**Change in volume per atom and distance to the site's neighbours calculated for point defects in crystals that contain magnesium**

The change in volume per atom and distance to the site's neighbours of 13 point defects in crystals that contain magnesium are listed in the table below. All values were calculated at the PET-OMat-S level with UPET.

```
crystal      crystal structure                                           defect  change in volume (%)  mean distance to neighbours (Å)
MgSiN2                     R3m                                          12.5% C                  1.70                           1.7341
MgZnO2                      P2                                         12.5% Ga                  1.67                           2.0850
Mg2HfSiO6                   R3                       Sb-doped, cell of 40 atoms                  0.54                           2.1167
MgGePb2N4                  I-4                       In-doped, cell of 32 atoms                  1.84                           2.1821
Mg2PN3                  Cmc2_1                       In-doped, cell of 48 atoms                  1.10                           2.1822
Mg2ZnHgO4                 Pmmm  12.5% Sb, +1% biaxial strain in the (100) plane                  3.71                           2.4072
MgCN2                     R-3m                       Ag-doped, cell of 64 atoms                  1.50                           2.4374
MgCu2              cubic Laves                       Ni-doped, cell of 24 atoms                 -0.54                           2.4678
CaMgS2                    R-3m                       Ga-doped, cell of 28 atoms                  0.75                           2.7012
Li2Mg3As2Se             P4/mmm                                         8.33% Sb                  1.81                           2.8644
LaMgNi4                  F-43m                       Cd-doped, cell of 24 atoms                  0.61                           3.0035
Mg6CuSb                   Amm2                                         4.17% Cd                 -0.57                           3.1188
Mg3ZnSe4                  R-3m                                           25% Br                 10.44                           3.1799
```

For the crystals in the table, the distance to the site's neighbours gives no clear indication of the change in volume per atom.